# Estimated Vickers hardness, elastic constant C13 and transverse speed of sound for a set of crystals of space group R3

Calculated estimated Vickers hardness, elastic constant C13 and transverse speed of sound are given for 8 crystals of space group R3. The calculations used PET-OMat-S and were run in UPET 0.3.1.

\begin{tabular}{lrrr}
\hline
crystal & estimated Vickers hardness (GPa) & C13 (GPa) & transverse speed of sound (km/s) \\
\hline
Si3Ge3N8 & 18.41 & 108 & 5.1 \\
Al2Ga3InN6 & 15.41 & 79 & 4.4 \\
AlGa5N6 & 17.34 & 73 & 4.6 \\
B6PN5 & 44.53 & 43 & 9.4 \\
Si6Ge7Sn & 7.20 & 28 & 3.4 \\
AlGa2As3 & 5.86 & 25 & 2.9 \\
AlGa5As6 & 5.79 & 24 & 2.8 \\
Ge7Sn5 & 4.53 & 19 & 2.4 \\
\hline
\end{tabular}

Si3Ge3N8 has the highest elastic constant C13 in this set (108 GPa). The lowest value is that of Ge7Sn5 (19 GPa). A higher estimated Vickers hardness mostly goes with a higher elastic constant C13 in this set. A counterexample is B6PN5 against Al2Ga3InN6: its estimated Vickers hardness is higher (44.53 GPa against 15.41 GPa), but its elastic constant C13 of 43 GPa is lower than the 79 GPa of Al2Ga3InN6.